Calculated defect formation energy, maximum gap near the Fermi level and maximum shift of a host atom for point defects in crystals that contain aluminium

For 12 point defects in crystals that contain aluminium, defect formation energy, maximum gap near the Fermi level and maximum shift of a host atom were calculated with r2SCAN in VASP. The table sums up what came out.

```
crystal      crystal structure                                               defect  defect formation energy (eV)  max. gap near the Fermi level (eV)  max. shift of a host atom (Å)
AlGaAg2Te4                 I-4                         Al vacancy, cell of 31 atoms                           3.1                               1.138                           0.20
ZnAl2O4                 spinel                          O vacancy, cell of 27 atoms                           6.4                               3.093                           0.45
Al3Ga2Sb5                 Imm2                  Al-on-Ga antisite, cell of 30 atoms                          -0.1                               1.228                           0.01
Al2AsP                   P-4m2                   As-on-P antisite, cell of 32 atoms                           0.2                               1.590                           0.06
Sc2AlIn2N5                C2/m  N vacancy (next to 2 In and 4 Sc), cell of 29 atoms                           3.0                               0.753                           0.15
Al2Ga4As3P3                 Pm    Ga-on-Al antisite (site 2 of 2), cell of 24 atoms                           0.4                               1.538                           0.01
AlGaIn2O6                P-6m2                  Ga-on-In antisite, cell of 30 atoms                          -0.3                               2.349                           0.13
YAlO3                     Imma                   Al-on-Y antisite, cell of 40 atoms                           4.0                               4.945                           0.54
Al2Se3                      Cc                    He interstitial, cell of 31 atoms                           0.6                               2.525                           0.21
Al4AsP3                     Pm     Al-on-P antisite (site 1 of 3), cell of 32 atoms                           4.7                               0.844                           0.22
Al3Ga2As5                  R3m    As-on-Ga antisite (site 2 of 2), cell of 30 atoms                           2.4                               0.506                           0.20
AlIn3P4                  P-43m                     P interstitial, cell of 33 atoms                           3.0                               0.514                           1.25
```

We could not find any clear link between maximum gap near the Fermi level and maximum shift of a host atom in these results. The maximum gap near the Fermi level hardly differs between the As-on-Ga antisite in Al3Ga2As5 (0.506 eV) and the P interstitial in AlIn3P4 (0.514 eV), while the maximum shift of a host atom clearly does (0.20 Å and 1.25 Å). For the record, the defects carry no charge, and the energies assume atoms are exchanged with the pure elements.